**Results for point defects in crystals that contain gold: maximum shift of a host atom and outward shift of the neighbours**

The table lists the maximum shift of a host atom and outward shift of the neighbours of 12 point defects in crystals that contain gold, calculated with EAM in LAMMPS.

```
crystal  crystal structure                                                       defect  max. shift of a host atom (Å)  mean outward shift of neighbours (Å)
Au3Pt           Cu3Au type                          Au-on-Pt antisite, cell of 32 atoms                           0.05                                  0.05
Cu3Au5              I4/mmm  Au-on-Cu antisite (next to 8 Au and 4 Cu), cell of 32 atoms                           0.04                                  0.04
CuAu6                 R-3m                          Au-on-Cu antisite, cell of 28 atoms                           0.05                                  0.02
Ag6AuPd             P4/mmm                          Pd-on-Au antisite, cell of 32 atoms                           0.01                                 -0.01
Ag3Au5              I4/mmm         Au vacancy (next to 6 Ag and 6 Au), cell of 31 atoms                           0.07                                 -0.03
AgAu7                Fm-3m                 Au vacancy (next to 12 Au), cell of 31 atoms                           0.04                                 -0.04
AgAu3                 R-3m                   Au vacancy (site 4 of 4), cell of 31 atoms                           0.08                                 -0.04
Ag3Au           Cu3Au type                                 Ag vacancy, cell of 31 atoms                           0.06                                 -0.04
AgAu                  R-3m                                 Ag vacancy, cell of 31 atoms                           0.06                                 -0.04
Au3Pt5              I4/mmm         Au vacancy (next to 4 Au and 8 Pt), cell of 31 atoms                           0.10                                 -0.05
Cu3Au           Cu3Au type                                 Au vacancy, cell of 31 atoms                           0.06                                 -0.06
Zr4CoAu               I422                          Co-on-Au antisite, cell of 24 atoms                           0.12                                 -0.09
```

The Pd-on-Au antisite in Ag6AuPd marks the lower end of the maximum shift of a host atom values with 0.01 Å, and the Co-on-Au antisite in Zr4CoAu the upper end with 0.12 Å. Where the outward shift of the neighbours is larger, the maximum shift of a host atom is mostly smaller. The Au-on-Pt antisite in Au3Pt departs from this tendency: its outward shift of the neighbours is larger than that of the Pd-on-Au antisite in Ag6AuPd (0.05 Å against -0.01 Å), yet its maximum shift of a host atom is larger (0.05 Å against 0.01 Å).